### Surface energy and mean nearest-neighbour distance across films with (110) faces that contain nickel

We calculated surface energy and mean nearest-neighbour distance for 17 films with (110) faces that contain nickel with MACE-MPA-0, using MACE. The table gives the results.

```
crystal,crystal structure,film,surface energy (J/m²),mean nearest-neighbour distance (Å)
Ni(110),fcc,14.7 Å,3.3,2.4420
NiPtRu2(110),P4mm,9.5 Å,2.4,2.5626
NiCuRu(110),I4mm,9.1 Å,2.1,2.4946
ZrNi(110),Cmcm,12.5 Å,1.9,2.6250
CoNiPd(110),I4mm,9.2 Å,1.8,2.4476
CoNiPt2(110),Pmmm,4.4 Å,1.7,2.5699
MnNi(110),P4/mmm,12.3 Å,1.7,2.4962
NiCu(110),CsCl type,10.0 Å,1.7,2.4310
CoNiCu2(110),Pmmm,8.1 Å,1.6,2.4264
CoNiSi4(110),I4_1/amd,3.8 Å,1.5,2.3073
AlCoNi(110),half-Heusler,9.7 Å,1.4,2.3427
AlNiCu(110),I4mm,6.2 Å,1.4,2.4584
NiSi2(110),fluorite,3.8 Å,1.2,2.3181
NiCu2Ag(110),P4mm,7.6 Å,1.2,2.4962
Ni2SiGe(110),Pmm2,9.1 Å,0.8,2.3560
NiPdSiGe(110),Pmm2,7.0 Å,0.7,2.4615
In4Ni(110),Ccce,5.6 Å,0.4,2.6254
```

The mean nearest-neighbour distance ranges from 2.3073 Å for CoNiSi4(110) to 2.6254 Å for In4Ni(110). There is no evident relation between the mean nearest-neighbour distance and the surface energy among the crystals listed. With almost equal mean nearest-neighbour distance, 2.4420 Å for Ni(110) and 2.4476 Å for CoNiPd(110), the two differ clearly in surface energy: 3.3 J/m² against 1.8 J/m².